For 12 crystals that contain aluminium, the maximum atomic spin moments were calculated with PBEsol, using VASP. The results are collected in the table that follows. No calculation was needed for the mean atomic mass, which is fixed by the composition of each crystal.

```
crystal       structure  max. spin moment of an atom (μB)  mean atomic mass (u)
Eu2Al3Ga           R-3m                             6.527                  75.8
EuAl2GaPt          I4mm                             6.461                  94.1
Mg2Mn3AlS8         R-3m                             2.195                  35.5
Cr4AlN3        P6_3/mmc                             2.110                  34.6
Ti4Al3CoCu8      P4/mmm                             1.243                  52.5
AlNi2O4          spinel                             1.162                  29.8
Al2Co3Cu3          Fmmm                             1.017                  52.7
Li2AlNiO4          C2/m                             0.735                  20.4
Ti2Al5Co2Rh5       P4mm                             0.330                  61.6
TiTa8AlC6         P-6m2                             0.241                  99.7
VAlCoCu            P4mm                             0.001                  50.1
TiAl2Ni          I4/mmm                             0.000                  40.1
```

Among these crystals, Eu2Al3Ga has the largest maximum atomic spin moment, at 6.527 μB, and TiAl2Ni the smallest, at 0.000 μB. In this table, the maximum atomic spin moment and the mean atomic mass show no clear relation to each other.